# Elastic constant C44 and shear modulus of crystals that contain iodine

This table lists elastic constant C44 and shear modulus for 11 crystals that contain iodine, all calculated with PET-OMAD-S in UPET.

```
crystal      structure  C44 (GPa)  shear modulus (GPa)
Tl2IBr          P4/mmm        2.1                  6.5
Cs2AgBiI6       P4/mmm        6.2                  8.6
Cs2InAgI6       P4/mmm        6.3                  9.2
Li2HgI4          P-42m        7.3                  4.5
SrLi4Se2I2      P4/mmm        7.9                 11.6
NaIO4           I4_1/a       10.1                 11.8
RbIO3              R3m       16.7                 17.9
BaIF            P4/nmm       18.0                 13.0
BaSrIN             R3m       20.0                 20.8
Sn2SbI           P-6m2       22.8                 16.0
AlTlPt4P3I3       P3m1       24.6                 25.4
```

There's a general trend here: the higher the shear modulus, the higher the elastic constant C44, more or less. Cs2AgBiI6 and Li2HgI4 don't follow the trend. The shear modulus of Cs2AgBiI6 is 8.6 GPa, that of Li2HgI4 4.5 GPa, yet Cs2AgBiI6 has the lower elastic constant C44: 6.2 GPa against 7.3 GPa. The highest shear modulus in the table belongs to AlTlPt4P3I3, at 25.4 GPa, and the lowest to Li2HgI4, at 4.5 GPa. Keep in mind that some of these crystals exist only on paper, and calculations of this kind can't say whether every one of them can be made.